All entries in the table come from LDA calculations in VASP and give the volume per atom, formation energy and density of 10 crystals that contain silicon. Volumes from LDA tend to be slightly below measured values, which makes the densities slightly too high.

| crystal | structure | volume per atom (Å³) | formation energy (eV/atom) | density (g/cm³) |
|---|---|---|---|---|
| NbSi3Ge2C2 | P3m1 | 14.18 | 0.1328 | 5.072 |
| MoSiGe | Cm | 13.87 | -0.3925 | 7.847 |
| TiMoSi2 | Pmm2 | 14.05 | -0.4636 | 5.907 |
| Co7Si2Ge2 | P3m1 | 11.14 | -0.3280 | 8.322 |
| SiPb3S8 | R-3m | 23.24 | -0.2264 | 5.395 |
| HfSi2 | Cmcm | 15.64 | -0.6687 | 8.305 |
| HfSiGeO6 | P2 | 17.69 | -2.8434 | 3.913 |
| HfTi3Si4 | Pmmm | 14.55 | -0.5901 | 6.198 |
| SiGePb | Cm | 26.72 | 0.2788 | 6.379 |
| Zr3SiO8 | Pmm2 | 10.35 | -3.4848 | 5.743 |

Compared across the table, volume per atom and density follow no evident pattern. The relation used here is density = mean atomic mass / volume per atom. Mass in u and volume in Å³ give g/cm³ after multiplication by 1.6605.

MoSiGe and TiMoSi2 nearly match in volume per atom (13.87 Å³, 14.05 Å³) but not in density (7.847 g/cm³, 5.907 g/cm³). HfSiGeO6 sits at the bottom of the density range with 3.913 g/cm³, and Co7Si2Ge2 at the top with 8.322 g/cm³.